Calculated values (r2SCAN, VASP) of the volume per atom and formation energy are tabulated for 9 crystals of space group Cm.

| crystal | volume per atom (Å³) | formation energy (eV/atom) |
|---|---|---|
| Mg2CdGe3O6 | 14.3 | -1.72 |
| Zr7HfC3N5 | 12.4 | -1.70 |
| Mg5CdSe4S2 | 25.4 | -1.40 |
| Cs4As3Cl3 | 42.2 | -1.26 |
| In4BrCl3 | 30.4 | -0.93 |
| Ga2In4AsP5 | 24.2 | -0.41 |
| AlIn6Sb2As5 | 29.3 | -0.35 |
| TaW3Si7Ge | 13.9 | -0.27 |
| Al2Ga4Sb3N3 | 18.4 | -0.22 |

No clear relation between the volume per atom and the formation energy is seen in this table. Averaged over the 3 crystals that contain arsenic, the volume per atom is 31.9 Å³. Over the remaining crystals it is 19.1 Å³. Volume per atom: maximum for Cs4As3Cl3 (42.2 Å³), minimum for Zr7HfC3N5 (12.4 Å³).